### Work function and density of states near the Fermi level of films that contain beryllium: calculated values

For 14 films that contain beryllium, the work function and density of states near the Fermi level were computed at the PBEsol level with GPAW. The values are given in the table.

| crystal | crystal structure | film | work function (eV) | DOS within 0.2 eV of the Fermi level (states/eV per atom) |
|---|---|---|---|---|
| Hf3Be2Sn5(11-20) | – | 8 Å, Be at the surface | 4.153 | 0.717 |
| BeAlB(110) | – | 9 Å, Al at the surface | 4.628 | 0.109 |
| ZnBe2Ni3(110) | – | 11 Å, Zn at the surface | 4.589 | 0.309 |
| BeNi(110) | CsCl type | 11.0 Å | 5.282 | 0.409 |
| BeAu(001) | P2_13 | 11.6 Å | 4.832 | 0.210 |
| BeCo2Si(110) | Heusler | 7.5 Å | 4.864 | 0.642 |
| HfBeCo2(110) | – | 9 Å, Be at the surface | 4.302 | 0.713 |
| Be2GaCo4Ge(11-20) | R-3m | 5.8 Å | 4.970 | 0.990 |
| Be5Sn5Bi4Sb6(110) | – | 11 Å, Bi at the surface | 4.208 | 0.086 |
| Zr5Ti2Be3B5(11-20) | – | 8 Å, Ti at the surface | 3.635 | 0.722 |
| BeCoNiGe(110) | F-43m | 7.7 Å | 4.972 | 0.453 |
| Zr5Be3Ga2B5(11-20) | – | 8 Å, Ga at the surface | 4.488 | 0.501 |
| BeOs4Si2Ge(110) | – | 8 Å, Ge at the surface | 4.878 | 0.563 |
| BeGaFe2Ni2Si2(110) | – | 8 Å, Ga at the surface | 4.723 | 0.524 |

Of the crystals listed, BeNi(110) had the largest work function (5.282 eV) and Zr5Ti2Be3B5(11-20) the smallest (3.635 eV). The density of states near the Fermi level and the work function did not follow each other in any evident way.